## Volume per atom and maximum zone-centre phonon frequency without LO shift for a set of crystals of space group P3m1 that contain sulfur

We calculated volume per atom and maximum zone-centre phonon frequency without LO shift for 9 crystals of space group P3m1 that contain sulfur. The method was PET-OMat-S, and the program was UPET. The mean atomic mass is not a result of the calculations. It follows from the formula.

| crystal | volume per atom (Å³) | mean atomic mass (u) | max. phonon at Γ, no LO shift (cm⁻¹) |
|---|---|---|---|
| Mn2NiSeS2 | 15.5 | 51.94 | 270.8 |
| Mg3Zn3SeS5 | 22.2 | 42.36 | 384.9 |
| MgZn2CdS4 | 22.4 | 49.46 | 368.1 |
| Zn3HgSeS3 | 22.7 | 71.49 | 315.1 |
| Mg3HgS4 | 24.0 | 50.22 | 369.9 |
| MgCdHgS3 | 25.4 | 72.25 | 335.7 |
| Mg6Te2SeS3 | 27.2 | 48.02 | 375.1 |
| MgCd5Se4S2 | 28.1 | 80.53 | 288.6 |
| HgPbSeS | 33.7 | 129.71 | 223.2 |

On the whole, the maximum zone-centre phonon frequency without LO shift drops as the mean atomic mass rises. One exception involves MgCdHgS3 and Mn2NiSeS2. Of the two, MgCdHgS3 has the higher mean atomic mass, 72.25 u to 51.94 u. Its maximum zone-centre phonon frequency without LO shift, at 335.7 cm⁻¹, is higher than the 270.8 cm⁻¹ of Mn2NiSeS2. The 6 crystals that contain magnesium have a mean maximum zone-centre phonon frequency without LO shift of 353.7 cm⁻¹. The others average 269.7 cm⁻¹.